# Table of mean nearest-neighbour distance and density of states at the Fermi level for single layers

Calculations with PBEsol, performed in the unnamed plane-wave code, provide the mean nearest-neighbour distance and density of states at the Fermi level of 10 single layers, which are shown in the table.

```
crystal,mean nearest-neighbour distance (Å),DOS at the Fermi level (states/eV per atom)
TiPO3,1.6783,0.323
RuPO3,1.6929,0.240
CuSnO2,1.9966,0.223
MnFeF4,2.0822,1.098
MnFeCl4,2.4525,0.923
CrFeBr4,2.5603,1.339
MnFeBr4,2.6010,0.878
CdFeBr4,2.6231,0.775
MnFeI4,2.7997,0.813
Sc3InTe5Se,2.8319,0.303
```

In this table, the density of states at the Fermi level and the mean nearest-neighbour distance show no clear relation to each other. The highest density of states at the Fermi level in the table belongs to CrFeBr4 (1.339 states/eV per atom), while CuSnO2 has the lowest (0.223 states/eV per atom).